Using UPET 0.3.1 with PET-OMAD-S, we calculated the density and lattice parameter a for 9 crystals of the Cu3Au type that contain gallium. The table shows what came out. Unlike the other columns, the mean atomic mass is not calculated here but taken from the formula.

| crystal | density (g/cm³) | a (Å) | mean atomic mass (u) |
|---|---|---|---|
| YGa3 | 6.6 | 4.21 | 74.52 |
| LuGa3 | 8.9 | 4.15 | 96.03 |
| Nb3Ga | 8.6 | 4.07 | 87.11 |
| ZrGa3 | 7.5 | 4.05 | 75.10 |
| ScGa3 | 6.4 | 4.05 | 63.53 |
| LiGa3 | 5.7 | 3.99 | 54.03 |
| TaGa3 | 10.3 | 3.97 | 97.53 |
| Ti3Ga | 5.7 | 3.97 | 53.33 |
| GaPt3 | 18.5 | 3.89 | 163.74 |

On the whole, the mean atomic mass goes up with the density: where the density is higher, the mean atomic mass tends to be higher too. Density is the mean atomic mass divided by the volume per atom. With the mass in u and the volume in Å³, multiplying the ratio by 1.6605 gives the density in g/cm³.